# Exercise: comparing mean nearest-neighbour distance and net spin moment per atom across crystals of space group Fd-3m

For this exercise, 10 crystals of space group Fd-3m were calculated with PBE in VASP 6.6.1, and the table gives their mean nearest-neighbour distance and net spin moment per atom. The mean atomic mass is not a result of the calculations. It follows directly from the chemical formula.

```
crystal   mean atomic mass (u)  mean nearest-neighbour distance (Å)  net moment per atom (μB)
LiNiO2                      24                                2.012                     0.250
FeO2                        29                                1.895                     0.667
Fe3S4                       42                                2.190                     0.278
CsMo2O6                     47                                2.088                     0.107
Ta2Mn2O7                    53                                2.047                     0.909
Fe                          56                                2.471                     2.331
Co                          59                                2.432                     1.730
Ir3O4                       92                                2.091                     0.000
Co3Te4                      98                                2.464                     0.000
NiIr                       125                                2.642                     0.473
```

The largest mean nearest-neighbour distance in the table is that of NiIr, at 2.642 Å. At the other end stands FeO2, with 1.895 Å. If we order the crystals by mean atomic mass, the mean nearest-neighbour distance mostly increases along the list as well. Not every pair follows this. Although Ta2Mn2O7 has a higher mean atomic mass than Fe3S4 (53 u against 42 u), its mean nearest-neighbour distance is smaller (2.047 Å against 2.190 Å). The trend also fails for Ir3O4 and Fe: Ir3O4 has the higher mean atomic mass of the two (92 u against 56 u), but its mean nearest-neighbour distance is smaller, 2.091 Å compared with 2.471 Å for Fe.